### Calculated lattice parameter a and density of crystals with the rock-salt structure that contain platinum

Below are the calculated lattice parameter a and density of 10 crystals with the rock-salt structure that contain platinum. All values were obtained with PBE in VASP. With PBE, volumes tend to come out slightly too large, and densities correspondingly slightly too small.

| crystal | a (Å) | density (g/cm³) |
|---|---|---|
| YPt | 5.767 | 9.84 |
| AlPt | 5.135 | 10.89 |
| KPt | 6.462 | 5.76 |
| PtB | 4.532 | 14.70 |
| BePt | 4.673 | 13.34 |
| PtIr | 5.190 | 18.41 |
| PtC | 4.470 | 15.39 |
| PtSe | 5.277 | 12.39 |
| PtSb | 5.535 | 12.41 |
| PtBr | 5.468 | 11.18 |

The lattice parameter a ranges from 4.470 Å for PtC to 6.462 Å for KPt. In most cases, a larger lattice parameter a goes with a lower density. The tendency does not hold for PtSb and AlPt. Although PtSb has the larger lattice parameter a, 5.535 Å compared with 5.135 Å, its density of 12.41 g/cm³ is higher than the 10.89 g/cm³ of AlPt. The lattice parameter a of AlPt (5.135 Å) is close to that of PtIr (5.190 Å), whereas the density differs markedly, at 10.89 g/cm³ and 18.41 g/cm³.